### The volume per atom and density of crystals of two elements

Using VASP 6.6.1 with HSE03, the volume per atom and density were calculated for 13 crystals of two elements, and the table below gives the values. No calculation is needed for the mean atomic mass, which is given by the formula.

| crystal | mean atomic mass (u) | volume per atom (Å³) | density (g/cm³) |
|---|---|---|---|
| SiO2 (I-42d) | 20.03 | 14.96 | 2.22 |
| HgSe (zinc blende) | 139.78 | 29.91 | 7.76 |
| GaP (zinc blende) | 50.35 | 20.52 | 4.07 |
| HfC (rock salt) | 95.25 | 12.39 | 12.77 |
| BN (zinc blende) | 12.41 | 5.83 | 3.53 |
| BeTe (zinc blende) | 68.31 | 22.49 | 5.04 |
| SiC (zinc blende) | 20.05 | 10.28 | 3.24 |
| GaAs (zinc blende) | 72.32 | 23.07 | 5.21 |
| EuS (rock salt) | 92.01 | 26.55 | 5.75 |
| K2S (antifluorite) | 36.75 | 33.96 | 1.80 |
| MgS (wurtzite) | 28.18 | 22.67 | 2.06 |
| HgS (WC type) | 116.33 | 20.27 | 9.53 |
| NaF (rock salt) | 20.99 | 12.49 | 2.79 |

Where the mean atomic mass is higher, the density is mostly higher too. Compared with BN, K2S has the higher mean atomic mass (36.75 u against 12.41 u). Even so, its density is lower: 1.80 g/cm³ against 3.53 g/cm³. The lower density of K2S compared with BN, in spite of its heavier atoms, comes from the larger space each atom takes up. With a volume per atom of 33.96 Å³ against 5.83 Å³, the volume term outweighs the mass term. At one end of the range lies HfC, with a density of 12.77 g/cm³. At the other lies K2S, with 1.80 g/cm³.